We calculate elastic constant C12, elastic constant C11 and elastic constant C44 for 9 crystals of space group P-6m2 with PET-OMAD-S, running UPET, and list the results below.

```
crystal     C12 (GPa)  C11 (GPa)  C44 (GPa)
MgBe3              45      137.2       81.7
Al3InAg4           66      109.3       24.5
BaLiAs             22       69.2       16.0
TiNbAlC            77      280.8      114.0
Cd3Sn3B2C2         75      144.5       25.0
Ba2Cu2SbP          44       99.5       30.2
Sc3Hf              38       98.2       28.8
ZnSiN2            206      279.8      134.6
ZrTaCu2           143      144.4       47.0
```

ZnSiN2 has the highest elastic constant C12 in the table, at 206 GPa, and BaLiAs the lowest, at 22 GPa. The table shows the elastic constant C11 mostly following the elastic constant C12: higher elastic constant C12, higher elastic constant C11. Not every pair follows the pattern. For Al3InAg4 and MgBe3, the elastic constants C12 are 66 GPa and 45 GPa, so Al3InAg4 has the higher elastic constant C12, yet the elastic constants C11 are 109.3 GPa and 137.2 GPa, and the elastic constant C11 of Al3InAg4 is the lower one.